Calculated substitution energy, distance to the site's neighbours and change in volume per atom of chlorine-doped crystals

This table holds 10 chlorine-doped crystals. Each row gives the substitution energy, distance to the site's neighbours and change in volume per atom, calculated with PBEsol in VASP.

| crystal | crystal structure | defect | substitution energy (eV) | mean distance to neighbours (Å) | change in volume (%) |
|---|---|---|---|---|---|
| Ta2NbN3 | Amm2 | Cl-doped, cell of 30 atoms | 5.27 | 2.34 | 2.76 |
| InCuO2 | R-3m | Cl-doped, cell of 28 atoms | 2.63 | 2.03 | 4.55 |
| LiFeP | P4/nmm | Cl-doped, cell of 24 atoms | 1.53 | 2.16 | -0.02 |
| RuS2 | Pa-3 | Cl-doped, cell of 24 atoms | 1.30 | 2.42 | 0.81 |
| ZnSe | wurtzite | Cl-doped, cell of 36 atoms | 1.16 | 2.57 | 1.29 |
| In2Fe2SeC | P4mm | Cl-doped, cell of 24 atoms | 0.96 | 2.23 | -0.25 |
| CrCuS2 | R3m | Cl-doped, cell of 28 atoms | 0.52 | 2.40 | -0.25 |
| Cd2TeSe | P3m1 | Cl-doped, cell of 36 atoms | 0.33 | 2.85 | 1.22 |
| Cd2SeS | R-3m | Cl-doped, cell of 28 atoms | -0.93 | 2.89 | 1.14 |
| CdPbTe2 | R-3m | Cl-doped, cell of 28 atoms | -0.95 | 3.19 | 0.20 |

The distance to the site's neighbours and the substitution energy tend to move in opposite directions. A larger distance to the site's neighbours usually goes with a lower substitution energy. An exception is Cl-doped Ta2NbN3 against Cl-doped LiFeP. Its distance to the site's neighbours is larger (2.34 Å against 2.16 Å), yet its substitution energy is higher (5.27 eV against 1.53 eV). The mean distance to the site's neighbours is 2.98 Å for the 3 crystals that contain cadmium and 2.31 Å for all others. The defects are neutral. Their energies are for atoms exchanged with the pure elements.